Gap between filled and empty levels and maximum atomic spin moment for point defects in crystals that contain chlorine

The table lists 8 point defects in crystals that contain chlorine. For each, it gives the gap between filled and empty levels and maximum atomic spin moment. The values were calculated with HSE06 in VASP. We did not relax the structures here. That had been done earlier with PBE+D3(BJ).

| crystal | crystal structure | defect | gap between filled and empty levels (eV) | max. spin moment of an atom (μB) |
|---|---|---|---|---|
| NbS2Cl2 | C2/m | Nb vacancy, cell of 29 atoms | 0.055 | 0.205 |
| BiTeCl | P6_3mc | Bi interstitial, −1% biaxial strain in the (0001) plane, cell of 25 atoms | 0.361 | 0.394 |
| ScCl3 | R-3 | Sc vacancy, +1.5% biaxial strain in the (0001) plane, cell of 31 atoms | 2.487 | 0.401 |
| Ca2H2BrCl | P4mm | Se-doped, cell of 24 atoms | 1.009 | 0.457 |
| Al2Se2BrCl | Pmm2 | Te-doped, −1.2% biaxial strain in the (001) plane, cell of 24 atoms | 0.000 | 0.480 |
| Ti2BrN2Cl | R3m | Ti vacancy (site 2 of 2), cell of 23 atoms | 0.342 | 0.537 |
| Hf2BrN2Cl | R3m | Hf vacancy (site 2 of 2), cell of 23 atoms | 1.015 | 0.545 |
| NiCl2 | R-3m | 12.5% Se, −4.5% biaxial strain in the (0001) plane | 0.000 | 1.609 |

Of all the crystals, NiCl2 with 12.5% Se reached the largest maximum atomic spin moment: 1.609 μB. The Nb vacancy in NbS2Cl2 had the smallest maximum atomic spin moment: 0.205 μB. No clear pattern connected gap between filled and empty levels with maximum atomic spin moment among these crystals.